Minimum direct gaps of crystals that contain silicon: calculated values

In the table that follows, 12 crystals that contain silicon are listed together with their minimum direct gaps. These values were not measured but calculated, with HSE06 in the unnamed code. The crystal structures had been relaxed beforehand with PBEsol. The mean atomic mass listed in the table followed from the formula alone, not from the calculations.

```
crystal,structure,minimum direct gap (eV),mean atomic mass (u)
Si5Ge3,Cm,1.358,44.79
Ba4AlGa3Si4H4,P3m1,1.467,56.37
TiNiSi,half-Heusler,1.801,44.88
TiCd2SiO6,Fm-3m,2.215,39.68
SiGe,zinc blende,2.573,50.36
SiGe2SnO8,Cmm2,3.692,35.00
Si2SnO6,C2,5.435,30.10
Si3GeO8,P3m1,6.591,23.74
MgZnSi2O6,R3,6.803,24.18
ZrSiO4,I4_1/amd,6.808,30.55
MgSiO3,R3c,7.487,20.08
SiC3O8,C2,9.047,16.01
```

The values of the minimum direct gap spanned the range between Si5Ge3, with 1.358 eV, and SiC3O8, with 9.047 eV. In most cases, a crystal with a larger minimum direct gap than another had a lower mean atomic mass. One exception was SiGe: its minimum direct gap was larger than that of Si5Ge3 (2.573 eV against 1.358 eV), yet its mean atomic mass, 50.36 u, was higher than the 44.79 u of Si5Ge3. The mean minimum direct gap was 6.010 eV for the 8 crystals that contain oxygen and 1.800 eV for the others.